# Results for point defects in crystals that contain titanium: density of states near the Fermi level, substitution energy, distance to the site's neighbours and change in volume per atom

For 10 point defects in crystals that contain titanium, the table gives the density of states near the Fermi level, substitution energy, distance to the site's neighbours and change in volume per atom as calculated with PBEsol in the unnamed code.

| crystal | crystal structure | defect | DOS within 0.4 eV of the Fermi level (states/eV per atom) | substitution energy (eV) | mean distance to neighbours (Å) | change in volume (%) |
|---|---|---|---|---|---|---|
| TiSiGe | Fdd2 | Ga-doped, cell of 36 atoms | 0.38 | 0.367 | 2.7336 | 0.6 |
| Ti2O | CdI2 type | S-doped, cell of 27 atoms | 0.48 | 3.770 | 2.2479 | 3.7 |
| Ti2PtIrSi4 | Pm | Zr-doped, cell of 32 atoms | 0.46 | 0.049 | 2.6471 | 1.2 |
| Ti5Si3 | P6_3/mcm | Hf-doped, cell of 48 atoms | 0.70 | 0.689 | 2.6510 | 0.9 |
| Hf4TiC5 | R-3m | Sc-doped, cell of 30 atoms | 0.17 | 1.089 | 2.3063 | −0.1 |
| TiTaSi4 | Amm2 | Ge-doped, cell of 30 atoms | 0.42 | 0.459 | 2.6439 | 0.6 |
| Ti2In5 | P4/mbm | Zr-doped, cell of 28 atoms | 0.66 | −0.333 | 3.0285 | 1.3 |
| TiAl4Mo | Amm2 | Zn-doped, cell of 36 atoms | 0.60 | 0.229 | 2.7891 | −0.3 |
| TiReSi | P-62m | Ag-doped, cell of 27 atoms | 0.35 | 1.770 | 2.4889 | 0.9 |
| HfTi2CN2 | Imm2 | Nb-doped, cell of 30 atoms | 0.34 | 1.065 | 2.2020 | 0.8 |

- At the extremes of substitution energy stand S-doped Ti2O with 3.770 eV and Zr-doped Ti2In5 with −0.333 eV.
- The distance to the site's neighbours and the substitution energy tend to move in opposite directions across the table.
- The tendency does not hold for Ga-doped TiSiGe and Zr-doped Ti2PtIrSi4: the distance to the site's neighbours of Ga-doped TiSiGe is larger (2.7336 Å against 2.6471 Å), but its substitution energy, 0.367 eV, is higher than that of Zr-doped Ti2PtIrSi4, 0.049 eV.
- The comparison of Ag-doped TiReSi with Nb-doped HfTi2CN2 runs counter to the tendency as well: a larger distance to the site's neighbours, 2.4889 Å as opposed to 2.2020 Å, goes with a substitution energy that is higher, 1.770 eV as opposed to 1.065 eV.

Defect energies are given for neutral defects, with atoms exchanged with the pure elements.